## A survey of crystals of space group P6_3/mmc: computed minimum direct gap and mean nearest-neighbour distance

For 11 crystals of space group P6_3/mmc, the minimum direct gap and mean nearest-neighbour distance listed in the table are results of calculations carried out with VASP at the LAK level.

\begin{tabular}{lrr}
\hline
crystal & minimum direct gap (eV) & mean nearest-neighbour distance (Å) \\
\hline
Na2Pt & 0.54 & 2.928 \\
NaNbSe2 & 1.23 & 2.736 \\
KBeSb & 1.69 & 2.860 \\
ScN & 1.81 & 2.167 \\
ScTlS2 & 2.38 & 2.790 \\
LuGaO3 & 3.44 & 2.004 \\
CsCdBr3 & 3.62 & 3.035 \\
YScO3 & 3.74 & 2.126 \\
MgBrF & 4.64 & 2.128 \\
CsCaBr3 & 4.87 & 3.085 \\
CsMgBr3 & 5.09 & 2.906 \\
\hline
\end{tabular}

No consistent connection between the mean nearest-neighbour distance and the minimum direct gap emerges from these data.